# Maximum zone-centre phonon frequency without LO shift, shear modulus, bulk modulus and transverse speed of sound of crystals that contain gallium

This section reports the maximum zone-centre phonon frequency without LO shift, shear modulus, bulk modulus and transverse speed of sound of 8 crystals that contain gallium. The values were computed at the PBEsol level using the unnamed code.

<table>
<tr><th>crystal</th><th>structure</th><th>max. phonon at Γ, no LO shift (cm⁻¹)</th><th>shear modulus (GPa)</th><th>bulk modulus (GPa)</th><th>transverse speed of sound (km/s)</th></tr>
<tr><td>GaAlSb2</td><td>R3m</td><td>316</td><td>30</td><td>52.7</td><td>2.478</td></tr>
<tr><td>YSc4GaN6</td><td>Cmmm</td><td>601</td><td>141</td><td>199.2</td><td>5.266</td></tr>
<tr><td>GdGa3O6</td><td>R3</td><td>666</td><td>68</td><td>174.5</td><td>3.085</td></tr>
<tr><td>Y3ScGa4In4N12</td><td>P3m1</td><td>606</td><td>64</td><td>184.4</td><td>3.010</td></tr>
<tr><td>Al3GaP2N2</td><td>P3m1</td><td>684</td><td>52</td><td>113.4</td><td>3.965</td></tr>
<tr><td>Ga3CuAs2Se2</td><td>P-4m2</td><td>270</td><td>35</td><td>68.8</td><td>2.525</td></tr>
<tr><td>ScGaO3</td><td>R3c</td><td>644</td><td>78</td><td>187.6</td><td>3.902</td></tr>
<tr><td>Ga2InP3</td><td>I-4m2</td><td>357</td><td>44</td><td>77.9</td><td>3.155</td></tr>
</table>

- The bulk modulus and the shear modulus tend to increase together.
- Y3ScGa4In4N12 and GdGa3O6 run against this tendency. Y3ScGa4In4N12 has the higher bulk modulus (184.4 GPa against 174.5 GPa), yet its shear modulus is lower (64 GPa against 68 GPa).
- The bulk modulus ranges from 52.7 GPa for GaAlSb2 to 199.2 GPa for YSc4GaN6.

These calculations say nothing about whether every crystal listed can be made. Some of the crystals exist only on paper.